**Computed densities of states near the Fermi level for crystals that contain silicon**

For 14 crystals that contain silicon, the following table gives the densities of states near the Fermi level as calculated with WC in FLEUR. Before these calculations, all structures were relaxed with PBE. The mean atomic mass is fixed by the formula, so it is not a calculated result like the rest.

| crystal | structure | DOS within 0.2 eV of the Fermi level (states/eV per atom) | mean atomic mass (u) |
|---|---|---|---|
| MoSiC2 | P-4m2 | 0.69 | 37.01 |
| SiTeH2 | P4/mmm | 0.34 | 39.43 |
| TiNbSiGe | Pmmm | 0.61 | 60.37 |
| TaW2Si5Ge | Cm | 0.26 | 84.63 |
| MoSiGe | I4mm | 0.14 | 65.55 |
| WSiC2 | P6_3mc | 0.48 | 58.99 |
| Pt2Si | antifluorite | 0.58 | 139.41 |
| SrCdSi3 | I4mm | 0.32 | 56.86 |
| Pd6SiGe2 | P-62m | 0.26 | 90.21 |
| Pt2SiGe | P4/mmm | 0.50 | 122.72 |
| Ni3PdSi3Ge | Pm | 0.30 | 54.92 |
| PtIrSi2 | Pmn2_1 | 0.14 | 110.87 |
| HfNbSi2Ge2 | C2 | 0.29 | 78.80 |
| IrRuSi4 | R-3m | 0.55 | 67.61 |

Knowing the density of states near the Fermi level of a crystal here tells you little about its mean atomic mass.